The volume per atom and maximum zone-centre phonon frequency without LO shift of the 11 crystals of the CsCl type in the following table are calculated values, obtained with PET-OMat-S as implemented in UPET 0.3.1.

| crystal | volume per atom (Å³) | max. phonon at Γ, no LO shift (cm⁻¹) |
|---|---|---|
| VCr | 12.378 | 313.3 |
| CuRu | 12.851 | 254.2 |
| LiPd | 13.406 | 366.3 |
| HfCo | 15.747 | 162.4 |
| AgMo | 16.645 | 165.6 |
| NbMo | 16.927 | 248.7 |
| ZrRh | 17.877 | 158.1 |
| ScAl | 19.320 | 277.9 |
| AgPb | 24.504 | 70.7 |
| TmHg | 24.790 | 75.5 |
| CsAu | 41.837 | 47.8 |

Among the entries, CsAu has the largest volume per atom at 41.837 Å³, while VCr has the smallest, at 12.378 Å³. The volume per atom and the maximum zone-centre phonon frequency without LO shift tend to move in opposite directions: where the volume per atom is larger, the maximum zone-centre phonon frequency without LO shift is mostly lower. This is not without exceptions. ScAl, whose volume per atom of 19.320 Å³ is larger than that of HfCo (15.747 Å³), has a maximum zone-centre phonon frequency without LO shift of 277.9 cm⁻¹, which is higher than the 162.4 cm⁻¹ of HfCo.